**Results for crystals that contain bismuth, bulk modulus, density and Poisson's ratio**

Here are the calculated bulk modulus, density and Poisson's ratio for 10 crystals that contain bismuth, obtained with PBEsol in the unnamed plane-wave code. Some of these crystals exist only on paper, and calculations like these do not tell whether all of them can be made.

| crystal | bulk modulus (GPa) | density (g/cm³) | Poisson's ratio |
|---|---|---|---|
| Zr6GeBi2 (P-62m) | 115.8 | 8.7 | 0.2971 |
| LaBiO4 (C2/c) | 119.3 | 7.8 | 0.3071 |
| MgBi2O6 (P4_2/mnm) | 133.7 | 7.7 | 0.2947 |
| YBiSeO2 (Cmcm) | 84.9 | 7.7 | 0.3196 |
| SrBi2O6 (P-31m) | 79.4 | 7.0 | 0.3039 |
| In2BiAs (I-42d) | 44.3 | 6.5 | 0.3089 |
| Al4Bi3Sb (I4mm) | 27.5 | 6.5 | 0.2593 |
| GaIn3BiAs3 (Amm2) | 49.3 | 6.1 | 0.3150 |
| AlIn3BiAs3 (Amm2) | 51.0 | 5.8 | 0.3167 |
| Ca6SnBiN2 (Fm-3m) | 58.8 | 4.4 | 0.1979 |

The density is highest for Zr6GeBi2 (8.7 g/cm³) and lowest for Ca6SnBiN2 (4.4 g/cm³). There is a tendency for the bulk modulus to be higher in crystals whose density is higher. Compare Al4Bi3Sb with Ca6SnBiN2: density 6.5 g/cm³ against 4.4 g/cm³, bulk modulus 27.5 GPa against 58.8 GPa. The density of Al4Bi3Sb is higher, and still its bulk modulus is lower. For the 4 crystals that contain oxygen, the density averages 7.5 g/cm³. The remaining crystals average 6.3 g/cm³.